Crystals of space group Pm: density, net spin moment per atom and mean nearest-neighbour distance

Values of density, net spin moment per atom and mean nearest-neighbour distance for 9 crystals of space group Pm are given below. They were computed with Quantum ESPRESSO using PBEsol. Mean atomic masses are obtained from the formulas and are independent of the calculations.

```
crystal       density (g/cm³)  net moment per atom (μB)  mean atomic mass (u)  mean nearest-neighbour distance (Å)
NbVRu2O8                  6.2                       0.1                    39                                 1.92
TiRuWMoO8                 7.2                       0.0                    46                                 1.93
NbVIr2O8                  8.5                       0.1                    55                                 1.94
Fe3CoB4                   7.3                       0.4                    34                                 1.95
TiNbV2S8                  3.8                       0.1                    42                                 2.28
MnFe3NiPt                11.3                       1.6                    79                                 2.41
CoNi5Cu2                  9.4                       0.6                    60                                 2.43
MnAl5Co2NiPt              7.7                       0.1                    56                                 2.47
FeCo2Pd5                 11.0                       1.0                    88                                 2.56
```

Net spin moment per atom ranges from 0.0 μB for TiRuWMoO8 to 1.6 μB for MnFe3NiPt. A larger net spin moment per atom mostly goes with a higher density.

Fe3CoB4 departs from the tendency relative to NbVIr2O8: net spin moment per atom 0.4 μB against 0.1 μB, density 7.3 g/cm³ against 8.5 g/cm³. Its density is thus lower although its net spin moment per atom is larger. For the 3 entries that contain iron, the mean net spin moment per atom is 1.0 μB. It is 0.2 μB for all other entries.